**Calculated band gaps of crystals that contain nickel**

Here we give the band gaps of 11 crystals that contain nickel. The values come from PBEsol0 calculations in VASP. The structures used here come from an earlier relaxation with PBEsol. Unlike the other columns, the mean atomic mass follows directly from the formula.

```
crystal       structure  mean atomic mass (u)  band gap (eV)
MgNi2O3           P-3m1                 31.61           4.67
BaSrNiWO6         F-43m                 56.35           4.67
NiSiBi2O6            R3                 60.07           5.13
Ba2NiWO6          Fm-3m                 61.32           4.78
NiSnBi2O6            R3                 69.14           4.46
TiNiSn     half-Heusler                 75.09           1.31
HfNiBi2O6            R3                 75.11           4.90
NiPbBi2O6            R3                 77.98           3.23
ZrNiSn     half-Heusler                 89.54           1.22
HfNiGe     half-Heusler                103.27           1.41
HfNiSn     half-Heusler                118.63           1.15
```

In most cases, a crystal with a higher mean atomic mass has a smaller band gap. This is a tendency, not a law. MgNi2O3 and HfNiBi2O6 are a counterexample. With 75.11 u against 31.61 u, HfNiBi2O6 has the higher mean atomic mass. But its band gap is larger: 4.90 eV, against 4.67 eV for MgNi2O3. NiPbBi2O6 and TiNiSn also break the trend. The mean atomic mass of NiPbBi2O6 is higher, at 77.98 u against 75.09 u. But the band gap of NiPbBi2O6 is larger, at 3.23 eV against 1.31 eV. NiSiBi2O6 has the largest band gap in the table, 5.13 eV. HfNiSn has the smallest, 1.15 eV.